Palladium-doped crystals: gap between filled and empty levels and substitution energy

Here we list gap between filled and empty levels and substitution energy for 8 palladium-doped crystals. The calculations used PBEsol and were run in VASP.

```
crystal    crystal structure                                                               defect  gap between filled and empty levels (eV)  substitution energy (eV)
ZrO2                P4_2/nmc                                           Pd-doped, cell of 48 atoms                                     1.860                     10.40
HfO2                I4_1/amd  Pd-doped, −0.5% biaxial strain in the (001) plane, cell of 30 atoms                                     1.781                     10.82
Rb2PtCl4              P4/mmm                                           Pd-doped, cell of 28 atoms                                     1.537                     -0.30
CdSiP2                 I-42d                                           Pd-doped, cell of 40 atoms                                     0.334                      0.37
BaSi2                   Pnma                                           Pd-doped, cell of 24 atoms                                     0.053                      0.56
CoSi                   P2_13                                           Pd-doped, cell of 32 atoms                                     0.000                      0.83
LiTaO3                   R3c                                           Pd-doped, cell of 40 atoms                                     0.000                      5.44
Ba6Ni5O15                R32                                           Pd-doped, cell of 26 atoms                                     0.000                      0.80
```

Mean gap between filled and empty levels: 0.129 eV for the 3 crystals that contain silicon, 1.036 eV for the others. The substitution energy does not follow the gap between filled and empty levels in any clear way in these data.

All defects carry no charge. Atoms are exchanged with the pure elements when computing the energies.